Calculated density of states near the Fermi level, distance to the site's neighbours and change in volume per atom of point defects in crystals that contain silver

The table lists the calculated density of states near the Fermi level, distance to the site's neighbours and change in volume per atom of 14 point defects in crystals that contain silver, obtained with PBEsol in Quantum ESPRESSO.

```
crystal	crystal structure	defect	DOS within 0.4 eV of the Fermi level (states/eV per atom)	mean distance to neighbours (Å)	change in volume (%)
CuAg4AuSn4	Pm	25% Pb	0.348	3.12	1.532
Na3In2Ag	Fd-3m	Ge-doped, cell of 24 atoms	0.341	3.09	-1.301
AlAg4	R-3m	25% In	0.292	2.99	9.244
AlAg	P3m1	Pb-doped, cell of 32 atoms	0.353	2.96	2.049
AgAu3	Cu3Au type	Pb-doped, cell of 32 atoms	0.316	2.96	1.643
Ag	P6_3/mmc	Pb-doped, cell of 36 atoms	0.259	2.94	1.398
InAg3	Cu3Au type	Zn-doped, cell of 32 atoms	0.304	2.87	-1.084
ZnAg3	P6_3/mmc	25% Cu	0.286	2.80	-0.858
YAgAu4	F-43m	In-doped, cell of 24 atoms	0.451	2.72	0.928
AlCu2Ag2	R3m	25% Si	0.289	2.71	-0.574
Sc2TiAgN4	P-6m2	25% C	0.366	2.19	1.918
Ag5Pb2O6	P-31m	Sb-doped, cell of 26 atoms	0.098	2.02	-0.186
CsAgF3	I4/mcm	8.33% O	0.444	2.02	0.310
RbAgF3	I4/mcm	16.7% O	0.366	1.97	-0.493
```

Of all entries, In-doped YAgAu4 has the highest density of states near the Fermi level and Sb-doped Ag5Pb2O6 the lowest density of states near the Fermi level, with 0.451 states/eV per atom and 0.098 states/eV per atom. For these crystals, change in volume per atom and density of states near the Fermi level are not clearly related.